Computed density and mean nearest-neighbour distance for crystals that contain phosphorus

This table collects calculated density and mean nearest-neighbour distance for 13 crystals that contain phosphorus, obtained with PET-OMAD-S in UPET.

| crystal | density (g/cm³) | mean nearest-neighbour distance (Å) |
|---|---|---|
| BaCaPI (Pmm2) | 3.133 | 2.900 |
| CaAuP (half-Heusler) | 6.938 | 2.752 |
| Al3In3Sb5P (Pm) | 4.923 | 2.622 |
| Ga2In4Sb2AsP3 (Cm) | 5.251 | 2.514 |
| GaInSbP (Ima2) | 5.223 | 2.512 |
| GaIn3SbP3 (R3m) | 5.008 | 2.489 |
| Ga3Bi2P (Imm2) | 6.710 | 2.488 |
| Ga3BiP2 (P3m1) | 5.671 | 2.410 |
| GaInP2 (Cm) | 4.521 | 2.402 |
| Li3PSe4 (I-42m) | 3.402 | 2.340 |
| V4AsPC2 (P-6m2) | 6.211 | 2.150 |
| TaAl2PO8 (P2) | 6.024 | 1.780 |
| B2PN (Pmc2_1) | 3.216 | 1.691 |

Among these crystals, the mean nearest-neighbour distance is largest for BaCaPI (2.900 Å) and smallest for B2PN (1.691 Å). The density and the mean nearest-neighbour distance appear unrelated across these crystals.